Below are the electron–phonon coupling constant, mean nearest-neighbour distance and electron mean free path at 300 K of 18 crystals that contain lithium. The values come from r2SCAN calculations done in the unnamed code, not from measurement.

| crystal | structure | electron–phonon coupling λ | mean nearest-neighbour distance (Å) | electron mean free path at 300 K (nm) |
|---|---|---|---|---|
| LiPd | WC type | 0.113 | 2.61 | 41.0 |
| Li2PdH2 | I4/mmm | 0.159 | 1.79 | 37.2 |
| CaLi | CsCl type | 0.171 | 3.47 | 21.3 |
| LiAg7 | Fm-3m | 0.175 | 2.89 | 32.0 |
| LiPt | WC type | 0.203 | 2.63 | 25.8 |
| LiMg | Cmme | 0.296 | 2.94 | 18.0 |
| LiLu | CsCl type | 0.297 | 3.14 | 6.8 |
| LiMg | P4/mmm | 0.308 | 2.97 | 16.8 |
| Li2ZnAl | F-43m | 0.319 | 2.67 | 18.0 |
| LiAg | WC type | 0.324 | 2.78 | 15.6 |
| Li3In2 | R-3m | 0.327 | 2.85 | 14.8 |
| Li3Ga2 | R-3m | 0.367 | 2.65 | 12.9 |
| LiAl3 | Cu3Au type | 0.377 | 2.83 | 18.6 |
| LiCd | Fd-3m | 0.409 | 2.89 | 13.0 |
| LiPt7 | Fm-3m | 0.491 | 2.76 | 6.0 |
| Li3Cu | Cu3Au type | 0.495 | 2.78 | 7.9 |
| Li3Zn2 | R-3m | 0.526 | 2.63 | 7.8 |
| LiIn | CsCl type | 0.716 | 2.92 | 8.4 |

As a rule, the electron–phonon coupling constant tends to be smaller where the electron mean free path at 300 K is longer. An example that does not fit is LiAl3, whose electron mean free path at 300 K (18.6 nm) is longer than that of LiLu (6.8 nm), although its electron–phonon coupling constant (0.377) is larger than that of LiLu (0.297). The tendency also fails for LiIn and LiPt7. Although the electron mean free path at 300 K of LiIn (8.4 nm) is longer than that of LiPt7 (6.0 nm), the electron–phonon coupling constant of LiIn (0.716) is larger than that of LiPt7 (0.491). Of all entries, LiIn has the largest electron–phonon coupling constant (0.716), while LiPd has the smallest (0.113).